The table below lists surface energy and density of states near the Fermi level for 10 films that contain zinc, all calculated with PBE in GPAW.

```
crystal         crystal structure   film  surface energy (J/m²)  DOS within 0.2 eV of the Fermi level (states/eV per atom)
ZnAu(11-20)             NiAs type  8.1 Å                    0.6                                                        0.3
CaZn2Si2(100)                Imm2  6.1 Å                    0.8                                                        0.4
ZnAuGe2(100)               Pmn2_1  4.0 Å                    0.5                                                        0.5
ZnCu(110)               CsCl type  4.2 Å                    1.1                                                        0.5
Ca2ZnSn(010)                 Amm2  8.7 Å                    0.7                                                        0.7
SrHfZn2(110)               P4/mmm  9.8 Å                    0.7                                                        0.8
ZnFeCo2(110)               P4/mmm  6.1 Å                    2.0                                                        1.0
ZnPd3(0001)              P6_3/mmc  4.5 Å                    1.2                                                        1.0
BaHfZn2(110)               P4/mmm  7.5 Å                    0.7                                                        1.0
ZnNiSe2(11-20)               R-3m  3.6 Å                    0.3                                                        1.2
```

Between ZnAu(11-20), at 0.3 states/eV per atom, and ZnNiSe2(11-20), at 1.2 states/eV per atom, lie all other densities of states near the Fermi level of the table. No clear relation between surface energy and density of states near the Fermi level appears in this table.